This table gives calculated values of the distance to the site's neighbours, change in volume per atom and maximum gap near the Fermi level for 12 point defects in crystals that contain gallium, obtained with PBEsol in the unnamed code.

| crystal | crystal structure | defect | mean distance to neighbours (Å) | change in volume (%) | max. gap near the Fermi level (eV) |
|---|---|---|---|---|---|
| ScGaN2 | R-3m | 25% Ca | 2.291 | 2.903 | 1.6 |
| YGaO3 | P6_3cm | Al-doped, cell of 30 atoms | 1.902 | −0.847 | 3.1 |
| AlGaO3 | R32 | 16.7% F | 2.166 | 8.368 | 2.1 |
| NbGaO4 | C2/m | 25% Zn | 2.044 | 0.915 | 3.2 |
| GaN | wurtzite | 12.5% O, +2% biaxial strain in the (0001) plane | 2.024 | 1.286 | 1.2 |
| GaAs | wurtzite | In-doped, cell of 36 atoms | 2.590 | 1.305 | 0.3 |
| AlGa2Sb3 | C222_1 | 25% Mg | 2.763 | 2.396 | 0.3 |
| CaGa2O4 | spinel | Cd-doped, cell of 28 atoms | 2.134 | −0.601 | 2.5 |
| AlGa2N3 | P6_3mc | Zn-doped, cell of 48 atoms | 1.990 | 0.138 | 2.3 |
| GaP | zinc blende | Se-doped, cell of 32 atoms | 2.578 | 1.641 | 0.5 |
| AlGaCu2S4 | I-42m | Br-doped, cell of 32 atoms | 2.653 | 2.944 | 0.6 |
| GaAlP2 | P3m1 | Mg-doped, cell of 36 atoms | 2.485 | 0.857 | 1.4 |

The change in volume per atom is largest for AlGaO3 with 16.7% F (8.368 %) and smallest for Al-doped YGaO3 (−0.847 %). With some exceptions, the crystals with larger distances to the site's neighbours are also those with larger changes in volume per atom. The tendency does not hold for In-doped GaAs and AlGaO3 with 16.7% F. The distance to the site's neighbours of In-doped GaAs, 2.590 Å, is larger than that of AlGaO3 with 16.7% F, 2.166 Å, but its change in volume per atom, 1.305 %, is smaller than the 8.368 % of AlGaO3 with 16.7% F.